The following table gives calculated values for the electron affinity, surface energy and ionisation energy of 7 films that contain arsenic. The calculations were carried out in SIESTA 5.4.2 with WC.

<table>
<tr><th>crystal</th><th>crystal structure</th><th>film</th><th>electron affinity (eV)</th><th>surface energy (J/m²)</th><th>ionisation energy (eV)</th></tr>
<tr><td>BaAgAs(11-20)</td><td>P6_3/mmc</td><td>4.6 Å</td><td>2.18</td><td>0.86</td><td>3.2</td></tr>
<tr><td>In2SbAs(11-20)</td><td>R3m</td><td>8.9 Å</td><td>3.90</td><td>0.45</td><td>4.7</td></tr>
<tr><td>GaAs(110)</td><td>zinc blende</td><td>16.1 Å</td><td>3.96</td><td>0.71</td><td>4.8</td></tr>
<tr><td>GaInAsP(11-20)</td><td>R3m</td><td>8.1 Å</td><td>3.82</td><td>0.57</td><td>5.0</td></tr>
<tr><td>In3As2N(100)</td><td>Imm2</td><td>8.0 Å</td><td>4.26</td><td>0.58</td><td>5.1</td></tr>
<tr><td>AlInAs2(11-20)</td><td>R3m</td><td>8.4 Å</td><td>3.91</td><td>0.65</td><td>5.1</td></tr>
<tr><td>Al3As2P(010)</td><td>Imm2</td><td>6.0 Å</td><td>5.01</td><td>0.92</td><td>5.4</td></tr>
</table>

The electron affinity ranges from 2.18 eV for BaAgAs(11-20) to 5.01 eV for Al3As2P(010). When we compare electron affinity and ionisation energy, we find that the two tend to rise together: a larger electron affinity mostly goes with a higher ionisation energy. The tendency does not hold for every pair. Compare In2SbAs(11-20) and GaInAsP(11-20): In2SbAs(11-20) has the larger electron affinity (3.90 eV against 3.82 eV), while its ionisation energy is lower (4.7 eV against 5.0 eV).